For 17 crystals that contain tantalum, the bulk modulus and volume per atom given here were computed with PBEsol, using VASP 6.6.1.

<table>
<tr><th>crystal</th><th>structure</th><th>bulk modulus (GPa)</th><th>volume per atom (Å³)</th></tr>
<tr><td>Ba2LaTaO6</td><td>Fm-3m</td><td>136.4</td><td>16.24</td></tr>
<tr><td>Ta2Al3Cu</td><td>R-3m</td><td>172.2</td><td>14.74</td></tr>
<tr><td>TaGaRu2</td><td>Heusler</td><td>265.8</td><td>14.38</td></tr>
<tr><td>TaNbN</td><td>P4/nmm</td><td>275.6</td><td>12.85</td></tr>
<tr><td>BaTaO3</td><td>cubic perovskite</td><td>197.1</td><td>13.51</td></tr>
<tr><td>Ti2TaAl5</td><td>P4/mmm</td><td>124.6</td><td>15.76</td></tr>
<tr><td>Ti3TaC2</td><td>P6_3/mmc</td><td>189.0</td><td>12.65</td></tr>
<tr><td>Ti3TaSi4</td><td>Pmmm</td><td>150.9</td><td>14.49</td></tr>
<tr><td>TaNbAs2</td><td>Imm2</td><td>184.2</td><td>17.12</td></tr>
<tr><td>TiTaCu</td><td>P4/nmm</td><td>160.7</td><td>15.15</td></tr>
<tr><td>TaWGe4</td><td>P4/mmm</td><td>178.5</td><td>15.38</td></tr>
<tr><td>TaB2</td><td>P6/mmm</td><td>319.9</td><td>9.05</td></tr>
<tr><td>Rb3TaO8</td><td>I-42m</td><td>32.2</td><td>16.55</td></tr>
<tr><td>Ta3NbB4</td><td>Pm-3m</td><td>264.4</td><td>11.90</td></tr>
<tr><td>Ta2AlRhO8</td><td>Imm2</td><td>237.9</td><td>10.70</td></tr>
<tr><td>Ba2TaRuO6</td><td>Fm-3m</td><td>188.4</td><td>13.15</td></tr>
<tr><td>TaAg3Te2Se2</td><td>Cmm2</td><td>24.5</td><td>29.80</td></tr>
</table>

As a rule, though with exceptions, a crystal whose volume per atom is larger has a lower bulk modulus. Not every pair follows it, however. For TaGaRu2 the volume per atom is 14.38 Å³ and for Ti3TaC2 it is 12.65 Å³, so TaGaRu2 has the larger volume per atom, but its bulk modulus of 265.8 GPa is higher than the 189.0 GPa found for Ti3TaC2.

Calculations of this kind do not show whether all of these crystals can actually be made, and some of them exist only on paper.